Table: mean nearest-neighbour distance, elastic constant C33 and elastic constant C13 of crystals of space group I-4m2 that contain tin

The table lists the mean nearest-neighbour distance, elastic constant C33 and elastic constant C13 of 11 crystals of space group I-4m2 that contain tin, calculated with PET-MAD-S 1.6 in UPET 0.3.1.

| crystal | mean nearest-neighbour distance (Å) | C33 (GPa) | C13 (GPa) |
|---|---|---|---|
| Sn4Pb | 2.87 | 49.8 | 29.59 |
| Ge4Sn | 2.53 | 86.6 | 38.81 |
| Si3GeSn2 | 2.52 | 98.1 | 47.73 |
| Si3Ge5Sn2 | 2.47 | 100.8 | 46.63 |
| Sc2SnSe4 | 2.68 | 111.3 | 19.41 |
| Si4Ge5Sn | 2.43 | 112.7 | 51.35 |
| LaPdRuSn2 | 2.80 | 119.2 | 79.47 |
| Si5Sn | 2.41 | 123.4 | 54.56 |
| Si9Sn | 2.39 | 130.7 | 56.25 |
| Si2GeSnC2 | 2.07 | 237.6 | 93.99 |
| Si4SnC5 | 1.93 | 332.7 | 122.36 |

Crystals with a higher elastic constant C33 tend to have a smaller mean nearest-neighbour distance, though not without exception. One exception is LaPdRuSn2 compared with Si3GeSn2. Its elastic constant C33 of 119.2 GPa exceeds the 98.1 GPa of Si3GeSn2, while its mean nearest-neighbour distance of 2.80 Å is larger than the 2.52 Å of Si3GeSn2. Of the crystals in the table, Sn4Pb has the largest mean nearest-neighbour distance, at 2.87 Å, and Si4SnC5 has the smallest mean nearest-neighbour distance, at 1.93 Å.